The calculations used r2SCAN in the unnamed code and cover 7 crystals that contain silicon. For each, the table gives the phonon-limited resistivity at 300 K and density of states near the Fermi level.

```
crystal            resistivity from phonons at 300 K (μΩ cm)  DOS within 0.2 eV of the Fermi level (states/eV per atom)
Ru2SiGe (P4/mmm)                                           5                                                        0.1
Cu2Si (P-62m)                                             16                                                        0.2
Ti3Ta3Si4 (Amm2)                                          24                                                        0.3
TiTa2Si2 (P4/mbm)                                         26                                                        0.2
Zr4AlSiN2 (P-6m2)                                         37                                                        0.4
Zr2TiSi2 (P4/mbm)                                         48                                                        0.9
V3WSi2 (Fmm2)                                             77                                                        0.9
```

A higher phonon-limited resistivity at 300 K generally goes with a higher density of states near the Fermi level, although not in every case. A departure from this pattern appears for TiTa2Si2 and Ti3Ta3Si4. The phonon-limited resistivity at 300 K is higher for TiTa2Si2 (26 μΩ cm) than for Ti3Ta3Si4 (24 μΩ cm), yet the density of states near the Fermi level is lower for TiTa2Si2 (0.2 states/eV per atom) than for Ti3Ta3Si4 (0.3 states/eV per atom).